The gap between filled and empty levels and maximum atomic spin moment of point defects in crystals that contain titanium

The table below holds 11 point defects in crystals that contain titanium. Its columns give the gap between filled and empty levels and maximum atomic spin moment. The values come from calculations with HSE03 in the unnamed code. Before these calculations, all structures had been relaxed with PBEsol.

```
crystal    crystal structure                                          defect  gap between filled and empty levels (eV)  max. spin moment of an atom (μB)
Hf2TiO6                 C222                                          25% Ag                                     0.375                             0.315
BaSrTi2O6                 Cm                       K-doped, cell of 40 atoms                                     0.000                             0.057
ZrHfTi2O8                 Pm                      La-doped, cell of 48 atoms                                     1.284                             0.655
Ba2ZrTiO6               P4mm                      As-doped, cell of 40 atoms                                     0.000                             0.336
SrTiO3                  Amm2                      Bi-doped, cell of 30 atoms                                     0.688                             0.150
TiSiC2                   R3m                      In-doped, cell of 28 atoms                                     0.000                             0.091
MgHfTiO5                Amm2                      Ta-doped, cell of 48 atoms                                     0.516                             0.514
TiSiO4                  P2_1                                         4.17% N                                     2.079                             0.543
Sr2TiGeO6              Fm-3m                       P-doped, cell of 40 atoms                                     0.000                             0.290
TiO2                    Imma  12.5% N, +3% biaxial strain in the (100) plane                                     1.498                             0.603
HfTi3O8                   Cm       O vacancy (site 1 of 8), cell of 35 atoms                                     0.000                             0.384
```

La-doped ZrHfTi2O8 has the largest maximum atomic spin moment here, 0.655 μB. K-doped BaSrTi2O6 has the smallest, 0.057 μB. Crystals with a larger maximum atomic spin moment mostly have a larger gap between filled and empty levels as well. This is a tendency, not a strict rule. The O vacancy in HfTi3O8 and Bi-doped SrTiO3 do not fit the tendency. The O vacancy in HfTi3O8 has a larger maximum atomic spin moment (0.384 μB, against 0.150 μB for Bi-doped SrTiO3). Its gap between filled and empty levels is smaller all the same (0.000 eV, against 0.688 eV).